Screening of crystals of three elements: mean nearest-neighbour distance, formation energy and maximum zone-centre phonon frequency without LO shift

The table below lists the mean nearest-neighbour distance, formation energy and maximum zone-centre phonon frequency without LO shift of 9 crystals of three elements, calculated with MACE-MPA-0 in MACE. The column for mean atomic mass is derived from the chemical formulae rather than from the calculations.

<table>
<tr><th>crystal</th><th>mean nearest-neighbour distance (Å)</th><th>mean atomic mass (u)</th><th>formation energy (eV/atom)</th><th>max. phonon at Γ, no LO shift (cm⁻¹)</th></tr>
<tr><td>AlCu2Ag2 (R3m)</td><td>2.6383</td><td>74.0</td><td>0.0252</td><td>259.3</td></tr>
<tr><td>VAlCo2 (P4/mmm)</td><td>2.4867</td><td>48.9</td><td>−0.3587</td><td>365.3</td></tr>
<tr><td>InNi2Sb (P2_1)</td><td>2.5908</td><td>88.5</td><td>−0.0357</td><td>193.9</td></tr>
<tr><td>PdPt5Ge3 (Amm2)</td><td>2.5152</td><td>144.4</td><td>−0.3981</td><td>235.8</td></tr>
<tr><td>TaNbSe5 (Imma)</td><td>2.4918</td><td>95.5</td><td>−0.4359</td><td>243.0</td></tr>
<tr><td>Si5Sn2Pb (Cm)</td><td>2.4947</td><td>73.1</td><td>0.2147</td><td>377.8</td></tr>
<tr><td>ReTcB4 (C2/m)</td><td>1.9526</td><td>54.4</td><td>−0.4470</td><td>662.1</td></tr>
<tr><td>LiHgSn (P6_3/mmc)</td><td>2.9779</td><td>108.7</td><td>−0.1858</td><td>226.5</td></tr>
<tr><td>ScAlO3 (P6_3/mmc)</td><td>2.0148</td><td>24.0</td><td>−3.0346</td><td>714.5</td></tr>
</table>

- LiHgSn shows the largest mean nearest-neighbour distance in the set, 2.9779 Å, while the smallest mean nearest-neighbour distance, 1.9526 Å, is found for ReTcB4.
- Crystals with a larger mean nearest-neighbour distance tend to have a lower maximum zone-centre phonon frequency without LO shift, although the trend is not without exceptions.
- An exception is AlCu2Ag2. Its mean nearest-neighbour distance (2.6383 Å) is larger than that of PdPt5Ge3 (2.5152 Å), yet its maximum zone-centre phonon frequency without LO shift, 259.3 cm⁻¹, is higher than the 235.8 cm⁻¹ of PdPt5Ge3.